Below you will find 6 crystals that contain potassium. Their band gaps were calculated with AM05, and ABINIT 10.8.3 was the program used. As a preparation step, all crystal structures were relaxed with PBEsol. The column with the mean atomic mass is worked out from the formula and is not an output of the calculations.

```
crystal                   mean atomic mass (u)  band gap (eV)
KLiTa2O6 (R3)                            50.39          2.876
KScTi2O6 (P4/mmm)                        27.58          1.859
KLaTi2O6 (P4/mmm)                        36.97          1.817
KTiSe2 (R3m)                             61.23          0.000
K2TaNbO6 (P4/mmm)                        44.80          1.582
KTaO3 (cubic perovskite)                 53.61          2.151
```

A quick scan shows that the band gap ranges from 0.000 eV for KTiSe2 up to 2.876 eV for KLiTa2O6. In this set of crystals, the mean atomic mass does not tell us much about the band gap. The two show no clear connection. On average, the band gap is 2.203 eV for the 3 crystals that contain tantalum and 1.225 eV for the remaining ones.